For 11 crystals that contain germanium, the mean nearest-neighbour distance and formation energy given in the table were obtained from PBE calculations performed with VASP 6.6.1.

```
crystal	structure	mean nearest-neighbour distance (Å)	formation energy (eV/atom)
ZrGe3O8	Pm	1.8223	-1.98
HfTiGe2	Pmn2_1	2.6424	-0.60
Pd2Ru2Si3Ge	Pm	2.4373	-0.54
CaGe2	CdI2 type	2.7306	-0.47
Ca4MgGe4Pb3	P-43m	3.0416	-0.29
ZrSiGe3SnN8	Pm	1.8519	-0.28
BaNaZn2Ge2	P-6m2	2.8169	-0.25
NbVSiGe	Pmmm	2.5893	-0.19
Ru4Ge3Sn	R3	2.5161	-0.16
Si3Ge	C2/m	2.3815	0.02
Si3Ge4Pb	Amm2	2.4623	0.16
```

Among the crystals in the table, Si3Ge4Pb has the highest formation energy (0.16 eV/atom), whereas ZrGe3O8 has the lowest (−1.98 eV/atom). The mean nearest-neighbour distance does not follow the formation energy in any evident way across this set.